Band gap, formation energy and volume per atom of crystals of space group I-4m2 that contain phosphorus

This table gives calculated band gap, formation energy and volume per atom for 8 crystals of space group I-4m2 that contain phosphorus. All values come from PBEsol calculations that we run in VASP.

| crystal | band gap (eV) | formation energy (eV/atom) | volume per atom (Å³) |
|---|---|---|---|
| B7P2N5 | 0.483 | −0.704 | 7.326 |
| CaMnFeP2 | 0.000 | −0.900 | 14.155 |
| CaMnIrP2 | 0.000 | −0.888 | 15.085 |
| CaNiAgP2 | 0.000 | −0.589 | 15.947 |
| SrNiAgP2 | 0.000 | −0.573 | 16.922 |
| KNiAgP2 | 0.000 | −0.177 | 16.925 |
| BaNiAgP2 | 0.000 | −0.492 | 19.525 |
| Ga2InP3 | 1.149 | −0.317 | 21.757 |

The largest volume per atom we find is that of Ga2InP3, 21.757 Å³, and the smallest volume per atom is that of B7P2N5, 7.326 Å³. The formation energy and the volume per atom mostly rise together: a higher formation energy usually comes with a larger volume per atom. Compared with CaMnFeP2, B7P2N5 goes against the trend. It has a higher formation energy, −0.704 eV/atom instead of −0.900 eV/atom, and still its volume per atom of 7.326 Å³ is smaller than the 14.155 Å³ of CaMnFeP2.